Films with (010) faces: surface energy and mean nearest-neighbour distance

This table contains calculated values of surface energy and mean nearest-neighbour distance for 15 films with (010) faces. The calculations used MACE-MPA-0 and were carried out in MACE.

| crystal | crystal structure | film | surface energy (J/m²) | mean nearest-neighbour distance (Å) |
|---|---|---|---|---|
| SnPb4TeSe4(010) | R3m | 6.5 Å | 0.4 | 2.84 |
| TaNbAl6(010) | C2/m | 5.7 Å | 2.0 | 2.68 |
| In2Ni3Sb2(010) | Cm | 10.2 Å | 0.9 | 2.57 |
| Ta2AsP(010) | Imm2 | 10.2 Å | 2.2 | 2.52 |
| HfTiSi2(010) | Pmc2_1 | 10.3 Å | 2.2 | 2.50 |
| Fe3Co(010) | Cmmm | 6.0 Å | 2.4 | 2.45 |
| Al4As3P(010) | Cm | 4.0 Å | 0.6 | 2.37 |
| Ni2Pd4Si3(010) | Amm2 | 15.9 Å | 1.7 | 2.36 |
| FeMoP(010) | Pnma | 5.5 Å | 2.6 | 2.30 |
| ZrHfTa2NbC5(010) | Imm2 | 9.0 Å | 1.9 | 2.20 |
| Si6GeC(010) | Cm | 5.5 Å | 1.0 | 2.10 |
| Ta2NbCN2(010) | Amm2 | 9.2 Å | 2.5 | 2.07 |
| InAlN2(010) | Pmc2_1 | 11.6 Å | 1.4 | 1.96 |
| HfTiO4(010) | P2_12_12 | 7.6 Å | 1.1 | 1.93 |
| TiRuO4(010) | Cmmm | 6.6 Å | 0.3 | 1.90 |

The largest value of mean nearest-neighbour distance is found for SnPb4TeSe4(010), the smallest for TiRuO4(010). The two values are 2.84 Å and 1.90 Å. No clear relation between surface energy and mean nearest-neighbour distance is seen in this table.